# Results for crystals of space group Ama2 that contain tin: volume per atom, formation energy and density

The table below lists volume per atom, formation energy and density for 7 crystals of space group Ama2 that contain tin, all calculated with PET-MAD-S 1.6 in UPET.

```
crystal       volume per atom (Å³)  formation energy (eV/atom)  density (g/cm³)
Nb2VSn                      17.497                      -0.148            8.434
CdAg2SnSe2S2                26.690                      -0.338            5.202
Cu2ZnSnS4                   19.982                      -0.513            4.565
ZnBeGeSnP4                  20.059                      -0.253            4.032
Ba2SnS4                     30.778                      -1.725            4.020
Sr2SnS4                     27.223                      -1.665            3.679
Ca2SnS4                     24.650                      -1.572            3.148
```

The highest density in the table belongs to Nb2VSn, at 8.434 g/cm³, and the lowest to Ca2SnS4, at 3.148 g/cm³. Sorting by density mostly sorts by formation energy as well: crystals with a higher density generally show a higher formation energy.

Ba2SnS4 and Ca2SnS4 are a case where it does not hold. Ba2SnS4 has 4.020 g/cm³ for density and Ca2SnS4 has 3.148 g/cm³, yet the formation energy of Ba2SnS4 is lower, at -1.725 eV/atom against -1.572 eV/atom. The density climbs steadily through Ca2SnS4 3.148 g/cm³, Sr2SnS4 3.679 g/cm³, Ba2SnS4 4.020 g/cm³, as one element moves down its group.